Here are 10 crystals of two elements, with their band gaps as calculated with PBE0 using PySCF. Structural relaxation was done beforehand, with PBEsol. The column for mean atomic mass is the exception here: it is read off the formula, not computed.

| crystal | mean atomic mass (u) | band gap (eV) |
|---|---|---|
| TiO2 (rutile) | 27 | 4.0 |
| CaSe (rock salt) | 60 | 3.7 |
| SiSn (Pmma) | 73 | 0.3 |
| NaI (rock salt) | 75 | 5.4 |
| BaS (rock salt) | 85 | 3.9 |
| RuSe2 (Pnnm) | 86 | 2.0 |
| CuI (zinc blende) | 95 | 2.9 |
| ZnTe (zinc blende) | 96 | 2.8 |
| CsBr (CsCl type) | 106 | 6.6 |
| TlBr (CsCl type) | 142 | 2.9 |

As for mean atomic mass and band gap, the table gives no sign that one tracks the other. Looking at band gap alone, CsBr leads with 6.6 eV, and SiSn trails with 0.3 eV.